I calculated the Fermi velocity, volume per atom and formation energy of 10 crystals of space group R-3m with r2SCAN, using the unnamed plane-wave code, and collected the results in the table below.

| crystal | mean Fermi velocity (×10⁵ m/s) | volume per atom (Å³) | formation energy (eV/atom) |
|---|---|---|---|
| Cd2BiCl | 7.2 | 28.109 | -0.327 |
| In2SbP | 7.8 | 24.371 | -0.062 |
| YSi2 | 5.8 | 20.952 | -0.602 |
| MgAl | 12.5 | 19.097 | 0.054 |
| ZrTiGe2 | 4.3 | 18.864 | -0.695 |
| InCd2N | 5.4 | 18.784 | 0.335 |
| TiAl | 3.0 | 16.613 | -0.203 |
| TiGe | 3.9 | 16.169 | -0.281 |
| ErNbC2 | 1.0 | 12.775 | -0.554 |
| TaMoN2 | 5.5 | 10.421 | -0.554 |

- Most crystals with a larger volume per atom also come out with a higher Fermi velocity.
- This does not hold for TiAl and TaMoN2: TiAl has the larger volume per atom of the two, 16.613 Å³ against 10.421 Å³, and still the lower Fermi velocity, 3.0 ×10⁵ m/s against 5.5 ×10⁵ m/s.
- Although MgAl (19.097 Å³) and ZrTiGe2 (18.864 Å³) are close in volume per atom, their Fermi velocity differs clearly, with 12.5 ×10⁵ m/s for MgAl against 4.3 ×10⁵ m/s for ZrTiGe2.
- In this table Cd2BiCl reaches the largest volume per atom, 28.109 Å³, while TaMoN2 has the smallest volume per atom, 10.421 Å³.